### Log entry, crystals that contain potassium: formation energy, band gap on the k-point mesh and maximum atomic spin moment

For this entry we calculated the formation energy, band gap on the k-point mesh and maximum atomic spin moment of 10 crystals that contain potassium, using PBE+U as implemented in VASP 6.6.1. Zero stands for any gap under 0.1 eV. No calculation is needed for the mean atomic mass: it follows from the chemical formula.

\begin{tabular}{lrrrrr}
\hline
crystal & structure & formation energy (eV/atom) & mean atomic mass (u) & gap on the k-point mesh (eV) & max. spin moment of an atom (μB) \\
\hline
KCoPdF5 & Imma & -2.26 & 37.43 & 0.4 & 2.8 \\
KNa3NiO3 & Cc & -1.35 & 26.84 & 1.7 & 1.6 \\
K2VF5 & C2/m & -3.21 & 28.02 & 2.6 & 1.9 \\
K2Fe4GeO9 & C2 & -1.81 & 32.39 & 2.4 & 4.2 \\
K2FeNiF7 & Imma & -2.78 & 29.61 & 3.6 & 4.4 \\
Rb2KGdCl6 & Fm-3m & -2.49 & 58.00 & 4.7 & 6.8 \\
K2Fe4O7 & P-31m & -1.77 & 31.81 & 2.5 & 4.2 \\
KCdNiF6 & Imma & -2.41 & 36.02 & 2.0 & 1.1 \\
Cs2KNi3F9 & P6\_3/mmc & -2.62 & 43.47 & 5.4 & 1.8 \\
K3Na3MnO4 & P6\_3mc & -1.46 & 27.75 & 1.2 & 4.5 \\
\hline
\end{tabular}

The maximum atomic spin moment ranges from 1.1 μB for KCdNiF6 up to 6.8 μB for Rb2KGdCl6. As far as this table goes, the maximum atomic spin moment and the band gap on the k-point mesh are not related in any obvious way. Averaged over the 5 crystals that contain fluorine, the maximum atomic spin moment is 2.4 μB, compared with 4.3 μB for the remaining ones.